Below are the change in volume per atom and distance to the site's neighbours of 12 point defects in crystals that contain silicon, all calculated with PBEsol in GPAW 26.7.0.

| crystal | crystal structure | defect | change in volume (%) | mean distance to neighbours (Å) |
|---|---|---|---|---|
| Si3N4 | P31c | B-doped, cell of 28 atoms | -2.8 | 1.599 |
| Si3C | P-4m2 | 8.33% P, +1.2% biaxial strain in the (001) plane | -1.3 | 2.292 |
| Si11Ge | Pmm2 | P-doped, cell of 24 atoms | -1.1 | 2.339 |
| HfPdSi | Pnma | Cu-doped, cell of 24 atoms | -0.6 | 2.789 |
| Si3Ge9Sn4 | P3m1 | 8.33% In | -0.1 | 2.585 |
| Ba3Al2Si2 | Immm | 10% Ge | 0.2 | 2.573 |
| SiGe7 | Cmm2 | Mn-doped, −1% biaxial strain in the (110) plane, cell of 32 atoms | 0.2 | 2.384 |
| Si5C | P-6m2 | Al-doped, cell of 36 atoms | 0.3 | 2.362 |
| FeCo2Si | Heusler | 25% Ge | 1.3 | 2.447 |
| Si5GeN8 | I-4 | Al-doped, cell of 28 atoms | 1.5 | 1.863 |
| Si3Ge4Sn | Pmm2 | 16.7% In | 3.4 | 2.580 |
| Si3Ge3N8 | R3 | In-doped, cell of 28 atoms | 4.3 | 2.088 |

I can't see any clear relation between the change in volume per atom and the distance to the site's neighbours in this table. Cu-doped HfPdSi has the largest distance to the site's neighbours in the table, at 2.789 Å, and B-doped Si3N4 the smallest, at 1.599 Å.